# Crystals of space group Cmmm: volumes per atom

Calculated values (PET-OMat-S, UPET) of the volumes per atom are listed for 6 crystals of space group Cmmm. The column of mean atomic mass is derived from the formula alone.

| crystal | mean atomic mass (u) | volume per atom (Å³) |
|---|---|---|
| FeNi2 | 57.74 | 11.090 |
| ZrNb3 | 92.49 | 19.351 |
| Hf4CN3 | 96.00 | 11.890 |
| LaZn2Pt3 | 142.48 | 18.511 |
| CoCu3 | 62.39 | 11.549 |
| MnWMoB2 | 71.27 | 10.580 |

In most cases, the crystal with the larger volume per atom also has the higher mean atomic mass. This does not hold for FeNi2 and MnWMoB2. The volume per atom of FeNi2, 11.090 Å³, exceeds the 10.580 Å³ of MnWMoB2, but the mean atomic mass of FeNi2 is lower: 57.74 u against 71.27 u. Range of the volume per atom: from 10.580 Å³ for MnWMoB2 to 19.351 Å³ for ZrNb3.